### Calculated distance to the site's neighbours and change in volume per atom of point defects in crystals that contain zirconium

Each row is one of 10 point defects in crystals that contain zirconium, and the columns give its distance to the site's neighbours and change in volume per atom as calculated with PBE+D3(BJ) using VASP 6.6.1.

| crystal | crystal structure | defect | mean distance to neighbours (Å) | change in volume (%) |
|---|---|---|---|---|
| ZrHfSnSe6 | P3m1 | Bi-doped, cell of 36 atoms | 3.0378 | 0.524 |
| ZrHfSe3S | P3m1 | Bi-doped, cell of 24 atoms | 3.0295 | 0.723 |
| ZrMoS4 | P-6m2 | 25% As | 2.8763 | -0.061 |
| ZrMoTeS3 | P3m1 | 16.7% I | 2.8153 | 5.461 |
| ZrTiSe2S2 | P3m1 | 12.5% As, −3% biaxial strain in the (0001) plane | 2.7262 | -1.066 |
| Zr2Hf2Se5S3 | P3m1 | 6.67% Cl | 2.6894 | -0.530 |
| ZrHf2Te3Se3 | Cm | 16.7% As | 2.6495 | -3.388 |
| ZrHfS4 | P-3m1 | P-doped, cell of 36 atoms | 2.5569 | -1.095 |
| ZrHf3Se5S3 | P3m1 | Ta-doped, cell of 36 atoms | 2.5522 | -1.441 |
| ZrCl3 | P6_3/mcm | 25% Ti | 2.4624 | -1.804 |

Where the distance to the site's neighbours is larger, the change in volume per atom is usually larger too. An exception is Bi-doped ZrHfSnSe6: its distance to the site's neighbours is larger than that of ZrMoTeS3 with 16.7% I (3.0378 Å against 2.8153 Å), yet its change in volume per atom is smaller (0.524 % against 5.461 %).